## Computed change in volume per atom, distance to the site's neighbours and substitution energy of point defects in crystals that contain phosphorus

For each of 12 point defects in crystals that contain phosphorus, the change in volume per atom, distance to the site's neighbours and substitution energy were calculated with MACE-MPA-0 in MACE 0.3.16 and entered in the table below.

```
crystal    crystal structure                      defect  change in volume (%)  mean distance to neighbours (Å)  substitution energy (eV)
Al4AsP3                  R3m   C-doped, cell of 32 atoms                 -3.61                             2.01                       1.4
Ga2AsP                 P-4m2   C-doped, cell of 32 atoms                 -2.60                             2.06                       2.6
In2SbP                   R3m  Si-doped, cell of 28 atoms                 -1.80                             2.45                       1.2
In4SbP3                P-43m  Si-doped, cell of 32 atoms                 -1.60                             2.58                       0.5
Li3P                P6_3/mmc   S-doped, cell of 24 atoms                 -1.24                             2.68                      -1.4
BaPtP                  P2_13   K-doped, cell of 24 atoms                 -0.35                             3.70                       1.3
Ga4AsP3                 R-3m  Se-doped, cell of 32 atoms                  0.13                             2.50                      -0.1
GaInSbP                  R3m  Cd-doped, cell of 28 atoms                  0.26                             2.75                      -0.1
AlGaIn4P6                 Cm  Pb-doped, cell of 48 atoms                  0.64                             2.68                       1.3
TiP2O7                  Pa-3  As-doped, cell of 40 atoms                  0.77                             1.70                       4.1
B2PN                      Cm   S-doped, cell of 24 atoms                  5.01                             1.92                       1.2
AlGa5P3N3               P3m1  Si-doped, cell of 36 atoms                  5.31                             2.47                       2.1
```

As far as this table goes, the substitution energy does not follow the change in volume per atom in any clear way. A mean change in volume per atom of -2.03 % is found for the 3 crystals that contain arsenic, and of 0.78 % for the rest.